I calculated the lattice parameter c and volume per atom of 6 crystals of space group R-3m that contain platinum with vdW-DF-C09, running SIESTA 5.4.2, and set out the values in the table below.

| crystal | c (Å) | volume per atom (Å³) |
|---|---|---|
| CoPtO2 | 17.84 | 10.2 |
| NiPt | 12.61 | 13.1 |
| CoPt | 12.76 | 13.1 |
| FePt | 12.97 | 13.7 |
| PtRh | 13.34 | 14.4 |
| PtIr | 13.37 | 14.6 |

Between volume per atom and lattice parameter c the table shows no evident connection. No crystal in the table exceeds CoPtO2 in lattice parameter c (17.84 Å), and none falls below NiPt (12.61 Å).